For 7 point defects in crystals that contain oxygen, we calculated the outward shift of the neighbours and defect formation energy with SevenNet-0 in SevenNet 0.13.0, and the results are collected below.

| crystal | crystal structure | defect | mean outward shift of neighbours (Å) | defect formation energy (eV) |
|---|---|---|---|---|
| TaNbB2O8 | I-4m2 | Nb-on-Ta antisite, cell of 48 atoms | 0.01 | 1.2 |
| TiO2 | P4_2/mnm | O vacancy, cell of 23 atoms | 0.28 | 4.2 |
| Zr2HfTiO8 | C222 | Hf-on-Zr antisite, cell of 36 atoms | -0.03 | -0.7 |
| ScAl2GaO6 | R3 | Al vacancy (site 1 of 2), cell of 39 atoms | 0.20 | 12.0 |
| BaNb2PbO6 | Fm-3m | Pb-on-Nb antisite, cell of 30 atoms | 0.24 | 3.2 |
| MgAlInO4 | R3m | Al-on-In antisite, cell of 28 atoms | -0.18 | -2.7 |
| LaYO3 | P3m1 | O vacancy (site 8 of 9), cell of 44 atoms | 0.20 | 5.5 |

Crystals with a larger outward shift of the neighbours mostly show a higher defect formation energy as well, with some exceptions. Comparing the O vacancy in TiO2 and the Al vacancy in ScAl2GaO6 shows an exception. The outward shift of the neighbours is larger for the O vacancy in TiO2 (0.28 Å) than for the Al vacancy in ScAl2GaO6 (0.20 Å). The defect formation energy, however, is lower for the O vacancy in TiO2 (4.2 eV) than for the Al vacancy in ScAl2GaO6 (12.0 eV). The defects carry no charge, and atoms are exchanged with the pure elements when computing their energies.